For 17 point defects in crystals that contain niobium we calculated the distance to the site's neighbours and gap between filled and empty levels with PBEsol, using the unnamed plane-wave code. The results are collected in the table below.

| crystal | crystal structure | defect | mean distance to neighbours (Å) | gap between filled and empty levels (eV) |
|---|---|---|---|---|
| NbTl3S4 | I-43m | 8.33% Hg | 2.9026 | 0.1 |
| NbAu3Te4 | P-43m | Se-doped, cell of 32 atoms | 2.5645 | 1.0 |
| Li3NbS4 | P-43m | 8.33% Ga | 2.5627 | 1.5 |
| NbP | I4_1md | Si-doped, cell of 36 atoms | 2.5601 | 0.0 |
| NaLiTaNbO6 | R3 | Pb-doped, cell of 40 atoms | 2.5570 | 0.0 |
| Ba2LaNbO6 | C2/m | P-doped, cell of 40 atoms | 2.5402 | 0.4 |
| TaNbP2 | Imm2 | 11.1% Ti | 2.4970 | 0.0 |
| La3NbO7 | Pnma | Eu-doped, cell of 44 atoms | 2.3684 | 0.2 |
| Ca2Nb2O7 | Fd-3m | Na-doped, cell of 44 atoms | 2.3606 | 0.0 |
| KNbO3 | P4mm | S-doped, cell of 40 atoms | 2.3274 | 0.9 |
| Lu2NbVO8 | I-4 | Zr-doped, cell of 24 atoms | 2.2148 | 0.0 |
| LiNbO3 | R-3 | H-doped, cell of 40 atoms | 2.2107 | 0.4 |
| NbInO4 | P2/c | Zn-doped, cell of 24 atoms | 2.1173 | 0.0 |
| Ta3NbN4O4 | Cm | 8.33% C | 1.9952 | 0.3 |
| K2TaNbO6 | Pm | Ti-doped, cell of 40 atoms | 1.9926 | 0.0 |
| YNbO4 | C2/c | 6.25% N | 1.9620 | 0.5 |
| MgTaNbO6 | P-42_1m | W-doped, cell of 36 atoms | 1.9398 | 0.0 |

Knowing the gap between filled and empty levels of a crystal in this set does not tell you much about its distance to the site's neighbours. The distance to the site's neighbours spans a range from 1.9398 Å for W-doped MgTaNbO6 up to 2.9026 Å for NbTl3S4 with 8.33% Hg.